We calculated the density of states near the Fermi level, maximum atomic spin moment and work function of 13 films that contain manganese with optB86b-vdW, using VASP, and the results are listed below. All structures used here were first relaxed with PBEsol.

```
crystal          crystal structure                    film  DOS within 0.2 eV of the Fermi level (states/eV per atom)  max. spin moment of an atom (μB)  work function (eV)
MnAu2(001)                  I4/mmm                  17.4 Å                                                       0.44                              3.87                 5.1
MnFeCo2(010)                     –  8 Å, Mn at the surface                                                       1.04                              3.17                 5.0
MnCo2Si(110)                     –  8 Å, Co at the surface                                                       0.71                              3.32                 5.0
MnCo(110)                CsCl type                   9.9 Å                                                       1.18                              3.17                 4.9
MnCoRhSi(110)                    –  8 Å, Rh at the surface                                                       0.55                              3.56                 4.9
MnTe(11-20)               wurtzite                   8.9 Å                                                       0.64                              4.31                 4.8
MnAlGe(100)                      –  8 Å, Mn at the surface                                                       0.66                              2.54                 4.7
MnAl2FeGe2(100)                  –  8 Å, Fe at the surface                                                       0.63                              2.18                 4.7
MnCrAl2Ge2(100)                  –  8 Å, Cr at the surface                                                       0.55                              2.38                 4.6
Mn2Fe2Co(110)                 C2/m                  11.1 Å                                                       1.48                              2.49                 4.6
MnAlCoSn(110)                    –  8 Å, Sn at the surface                                                       0.71                              2.35                 4.4
MgMnGe(100)                 P4/nmm                   9.6 Å                                                       0.69                              2.72                 4.4
HfMnAl2Ge2(100)                  –  8 Å, Hf at the surface                                                       0.53                              2.14                 3.7
```

If you compare pairs of crystals, the one with the larger work function mostly also has the larger maximum atomic spin moment. An example that breaks the pattern: MnAl2FeGe2(100) (work function 4.7 eV, maximum atomic spin moment 2.18 μB) and MgMnGe(100) (work function 4.4 eV, maximum atomic spin moment 2.72 μB). Although the work function of MnAl2FeGe2(100) is larger, its maximum atomic spin moment is smaller. The largest maximum atomic spin moment in the table belongs to MnTe(11-20) (4.31 μB). The smallest maximum atomic spin moment belongs to HfMnAl2Ge2(100) (2.14 μB).